### Lattice parameter a and density of states near the Fermi level of crystals of space group Im-3m

This table gives calculated values of the lattice parameter a and density of states near the Fermi level for 11 crystals of space group Im-3m. All calculations were carried out with PBEsol in GPAW 26.7.0.

```
crystal,a (Å),DOS within 0.2 eV of the Fermi level (states/eV per atom)
RuMo7,6.23,0.997
Ti3AlRh4,6.11,1.192
Co3Cu5,5.62,1.035
Ti3AlCu4,6.04,0.874
Si3Bi,5.47,0.541
Fe5Co3,5.63,0.478
WMo7,6.26,0.558
Li4TiNb3,6.21,0.539
Ti3Ni5,5.81,1.160
Hg4Pt,6.24,0.208
Ti3Ru5,6.08,0.948
```

Of the crystals in the table, Ti3AlRh4 has the highest density of states near the Fermi level (1.192 states/eV per atom) and Hg4Pt the lowest density of states near the Fermi level (0.208 states/eV per atom). In this table there is no clear relation between the density of states near the Fermi level and the lattice parameter a. For the 5 crystals that contain titanium, the mean density of states near the Fermi level comes to 0.943 states/eV per atom. For all other crystals it is 0.636 states/eV per atom.